The table lists 8 films that contain scandium. For each one it gives the work function and density of states near the Fermi level. All values were calculated with PBEsol in Quantum ESPRESSO.

```
crystal          crystal structure                     film  work function (eV)  DOS within 0.2 eV of the Fermi level (states/eV per atom)
Mg6Sc5In9(111)                   –  13 Å, Mg at the surface                3.81                                                      0.808
ScHf3Si4(100)                    –  14 Å, Sc at the surface                2.37                                                      0.441
ScIr3(111)              Cu3Au type                    9.0 Å                4.64                                                      1.000
Sc2In(10-10)                     –   9 Å, Sc at the surface                3.77                                                      0.990
YSc5N6(010)                   Cmmm                   13.6 Å                3.85                                                      0.021
Sc4Ta6C5(11-20)                  –   8 Å, Sc at the surface                2.92                                                      0.867
Sc2Al(10-10)                     –  13 Å, Sc at the surface                3.72                                                      1.025
Sc2V(11-20)                  P-6m2                    7.0 Å                3.82                                                      1.227
```

The work function ranges from 2.37 eV for ScHf3Si4(100) up to 4.64 eV for ScIr3(111). In this set, the density of states near the Fermi level does not track the work function. The two seem unrelated.